Listed below are formation energy, band gap and mean nearest-neighbour distance of 15 crystals of space group R3. All values were calculated with r2SCAN using the unnamed code.

| crystal | formation energy (eV/atom) | band gap (eV) | mean nearest-neighbour distance (Å) |
|---|---|---|---|
| AlGaIn2S6 | -0.85 | 1.5 | 2.4395 |
| Mg2SiGeSe6 | -0.65 | 0.6 | 2.5156 |
| ZrHf3Mo2N6 | -1.15 | 0.0 | 2.2422 |
| Co4SiGe3 | -0.13 | 0.0 | 2.3280 |
| SrCa2Ga3Ge3H3 | -0.55 | 0.8 | 2.0868 |
| Ga5InN6 | -0.53 | 1.8 | 1.9616 |
| AlGaIn2O6 | -2.22 | 2.8 | 1.9741 |
| Si7Sn | 0.23 | 0.0 | 2.3729 |
| HfTiInCuO6 | -2.55 | 1.3 | 1.9821 |
| Al3InO6 | -2.88 | 4.5 | 1.8921 |
| KLiNb2O6 | -2.73 | 3.3 | 1.9766 |
| SrAl3Ge3Pb2H3 | -0.11 | 0.4 | 2.1099 |
| Mg2HfTiO6 | -3.32 | 4.3 | 1.9676 |
| BaCe2SnO6 | -2.97 | 1.6 | 2.2499 |
| Y2AlGaO6 | -3.28 | 5.7 | 1.9657 |

Crystals with a higher formation energy mostly have a smaller band gap. Ga5InN6 and ZrHf3Mo2N6 go against this tendency. The formation energy of Ga5InN6 is -0.53 eV/atom and that of ZrHf3Mo2N6 is -1.15 eV/atom, but the band gap of Ga5InN6, 1.8 eV, is larger than that of ZrHf3Mo2N6, 0.0 eV. For the 7 crystals that contain oxygen, the band gap averages 3.4 eV. The remaining crystals average 0.6 eV.